Computed band gaps across crystals that contain tin

We report the band gaps of 10 crystals that contain tin, calculated at the TASK level with GPAW 26.7.0. Prior to these calculations, the geometries were relaxed using HSE06. No calculation enters the mean atomic mass, which is fixed by the formula.

```
crystal,mean atomic mass (u),band gap (eV)
GeSnC2 (P-4m2),53.84,1.91
Mg2GeSnO6 (C2/m),33.59,4.29
SnPbTeSe (Pm),133.12,0.98
SnO2 (P4_2/nmc),50.24,2.64
SnPbTe2 (R3m),145.28,0.90
SnO2 (Fd-3m),50.24,3.66
CdAg2SnS4 (Pmn2_1),71.89,1.52
SnO2 (rutile),50.24,2.80
SnS2 (Fd-3m),60.94,2.14
Cd2Ag4GeSnS8 (Pm),69.01,1.68
```

A larger band gap mostly goes with a lower mean atomic mass, though not in every case. Compared with GeSnC2, SnS2 has a larger band gap (2.14 eV versus 1.91 eV) and yet a higher mean atomic mass (60.94 u versus 53.84 u).

On average, band gap is 3.35 eV for the 4 crystals that contain oxygen and 1.52 eV for the rest. Band gaps range from 0.90 eV for SnPbTe2 to 4.29 eV for Mg2GeSnO6.